Computed change in volume per atom and distance to the site's neighbours of point defects in crystals that contain yttrium

Calculations with r2SCAN in the unnamed plane-wave code gave change in volume per atom and distance to the site's neighbours for 17 point defects in crystals that contain yttrium. The table collects the results.

| crystal | crystal structure | defect | change in volume (%) | mean distance to neighbours (Å) |
|---|---|---|---|---|
| BaYAgTe3 | Cmcm | Sr-doped, cell of 36 atoms | −0.79 | 3.6671 |
| Th3Y | Cu3Au type | La-doped, cell of 32 atoms | 0.39 | 3.6177 |
| YAuGe | P6_3mc | Zr-doped, cell of 24 atoms | −1.47 | 3.1930 |
| YGe3 | Cmcm | Hf-doped, cell of 32 atoms | −1.95 | 2.9524 |
| YP | rock salt | La-doped, cell of 32 atoms | 1.40 | 2.9151 |
| YSi3 | I4/mmm | 25% Hf | −3.24 | 2.9098 |
| YPtSb | half-Heusler | Co-doped, cell of 48 atoms | −0.66 | 2.7595 |
| SrYCoO4 | I4mm | Ba-doped, cell of 35 atoms | 1.42 | 2.6888 |
| Y2Sc2InN5 | R3m | Si-doped, cell of 30 atoms | 4.62 | 2.6108 |
| Y2AlSi2 | Immm | 6.25% Ga | 0.42 | 2.5589 |
| YN | rock salt | 12.5% Sr | 2.75 | 2.5548 |
| Y2Sc2In3N7 | Imm2 | 14.3% C | 1.65 | 2.3704 |
| YSc4N5 | C2/m | 10% C | 1.22 | 2.3393 |
| YTaC2 | R-3m | Nb-doped, cell of 28 atoms | 0.11 | 2.2664 |
| LaYAl2O6 | R32 | Pb-doped, cell of 40 atoms | 6.01 | 2.2214 |
| Y2Si2O7 | P2_1/m | Sb-doped, cell of 44 atoms | 1.56 | 1.9604 |
| YB6 | Pm-3m | P-doped, cell of 56 atoms | 2.69 | 1.8862 |

Where the distance to the site's neighbours is larger, the change in volume per atom is usually smaller. The tendency fails for Ba-doped SrYCoO4 and Nb-doped YTaC2. The distance to the site's neighbours is 2.6888 Å for Ba-doped SrYCoO4 and 2.2664 Å for Nb-doped YTaC2. The change in volume per atom is 1.42 % for Ba-doped SrYCoO4 and 0.11 % for Nb-doped YTaC2, so that of Ba-doped SrYCoO4 is larger. The comparison of La-doped Th3Y with YSi3 with 25% Hf gives one more exception. The distance to the site's neighbours is 3.6177 Å for La-doped Th3Y and 2.9098 Å for YSi3 with 25% Hf, so La-doped Th3Y has the larger value. The change in volume per atom is 0.39 % for La-doped Th3Y and −3.24 % for YSi3 with 25% Hf, which makes it larger for La-doped Th3Y. Compare La-doped YP and YSi3 with 25% Hf. Their distance to the site's neighbours is almost equal: 2.9151 Å and 2.9098 Å. Their change in volume per atom is not: 1.40 % and −3.24 %.